## A comparison of maximum gap near the Fermi level and distance to the site's neighbours in point defects in crystals that contain gallium

The table below lists the maximum gap near the Fermi level and distance to the site's neighbours of 8 point defects in crystals that contain gallium, calculated with LDA in the unnamed plane-wave code.

```
crystal     crystal structure                      defect  max. gap near the Fermi level (eV)  mean distance to neighbours (Å)
Al3GaO6                    R3  Sn-doped, cell of 40 atoms                                3.55                            2.167
InGaZnO4                  R3m  Si-doped, cell of 28 atoms                                1.37                            1.750
Al2GaP3                  P3m1  Cd-doped, cell of 24 atoms                                1.15                            2.476
Ga2BP3                     Cc   S-doped, cell of 36 atoms                                0.91                            1.987
GaAlAs2                    Cm  Si-doped, cell of 24 atoms                                0.63                            2.391
Al2Ga2As3P                R3m  Ge-doped, cell of 32 atoms                                0.57                            2.435
GaAs                 wurtzite  Ge-doped, cell of 48 atoms                                0.30                            2.469
K2Ga3                  I4/mmm                    3.33% Hg                                0.23                            2.832
```

- An inverse relation between maximum gap near the Fermi level and distance to the site's neighbours is apparent. Crystals whose maximum gap near the Fermi level is larger generally have a smaller distance to the site's neighbours, though not in every case.
- Cd-doped Al2GaP3 and Si-doped GaAlAs2 go against this tendency. Cd-doped Al2GaP3 has the larger maximum gap near the Fermi level of the two (1.15 eV against 0.63 eV). Yet its distance to the site's neighbours is larger: 2.476 Å against 2.391 Å.
- Of all entries, K2Ga3 with 3.33% Hg has the largest distance to the site's neighbours and Si-doped InGaZnO4 the smallest distance to the site's neighbours, at 2.832 Å and 1.750 Å respectively.